# Estimated Vickers hardness and linear thermal expansion coefficient at 300 K for crystals that contain aluminium: calculated values

Here we have 13 crystals that contain aluminium. Their estimated Vickers hardness and linear thermal expansion coefficient at 300 K were computed with PBEsol, using Quantum ESPRESSO.

| crystal | estimated Vickers hardness (GPa) | linear thermal expansion at 300 K (×10⁻⁶/K) |
|---|---|---|
| AlB3N4 (P-43m) | 36.8 | 2.6 |
| AlB3N4 (Cm) | 33.3 | 2.6 |
| AlN (zinc blende) | 18.1 | 3.1 |
| GaAlN2 (P-4m2) | 16.8 | 3.4 |
| AlN (P4_2/mnm) | 14.6 | 2.9 |
| Al2PN (P-4m2) | 9.1 | 3.7 |
| Al3BP4 (P-43m) | 8.8 | 3.4 |
| Al2AsP (R3m) | 6.4 | 3.7 |
| AlGa2As3 (I-4m2) | 6.3 | 5.3 |
| AlAs (wurtzite) | 5.8 | 3.6 |
| AlIn3P4 (P-43m) | 5.3 | 4.1 |
| Al2SbAs (P-4m2) | 5.1 | 4.1 |
| AlIn3As4 (P-43m) | 4.4 | 4.8 |

For Al2AsP the estimated Vickers hardness is 6.4 GPa, for AlGa2As3 it is 6.3 GPa, which is nearly the same. The linear thermal expansion coefficient at 300 K, however, is 3.7 ×10⁻⁶/K for Al2AsP and 5.3 ×10⁻⁶/K for AlGa2As3. There is a clear tendency in the table for a higher estimated Vickers hardness to come with a smaller linear thermal expansion coefficient at 300 K. The tendency does not hold for AlGa2As3 and Al2SbAs. The estimated Vickers hardness is 6.3 GPa for AlGa2As3 and 5.1 GPa for Al2SbAs, while the linear thermal expansion coefficient at 300 K is 5.3 ×10⁻⁶/K and 4.1 ×10⁻⁶/K respectively, so the linear thermal expansion coefficient at 300 K of AlGa2As3 is larger. Among the crystals that contain nitrogen, 6 in number, the mean linear thermal expansion coefficient at 300 K is 3.0 ×10⁻⁶/K. For the other crystals it is 4.1 ×10⁻⁶/K.